Here we list 9 crystals that contain manganese together with their formation energy, volume per atom and net spin moment per atom. The values are results of PBE calculations that we run in VASP 6.6.1.

```
crystal                formation energy (eV/atom)  volume per atom (Å³)  net moment per atom (μB)
Mn5B2P (I4/mcm)                             -0.47                  9.73                     1.014
MnPO4 (Cmcm)                                -1.99                 11.20                     0.667
Ti5Mn2C3 (R-3m)                             -0.45                 12.70                     0.000
Mn3Zn4Cu (Im-3m)                             0.03                 13.64                     0.000
V2Mn3P4 (P6_3/mmc)                          -0.39                 14.11                     0.975
Zr2Mn12GaSn11 (P-6m2)                       -0.10                 17.14                     0.992
Mg4MnRh (P6_222)                            -0.11                 19.23                     0.656
MnFeSn4 (I422)                               0.01                 19.58                     0.665
Ba2Mn3Ir (Ama2)                              0.30                 24.09                     0.000
```

Most crystals that have a larger volume per atom also show a higher formation energy. The tendency does not hold for Mg4MnRh and Mn3Zn4Cu. With 19.23 Å³ against 13.64 Å³, Mg4MnRh has the larger volume per atom, yet its formation energy (-0.11 eV/atom) is lower than that of Mn3Zn4Cu (0.03 eV/atom). At the top of the range for volume per atom stands Ba2Mn3Ir with 24.09 Å³. At the bottom stands Mn5B2P with 9.73 Å³. On average, the volume per atom comes to 11.68 Å³ for the 3 crystals that contain phosphorus and to 17.73 Å³ for the rest. Volumes from PBE tend to come out slightly larger than measured ones, which makes the densities slightly too low.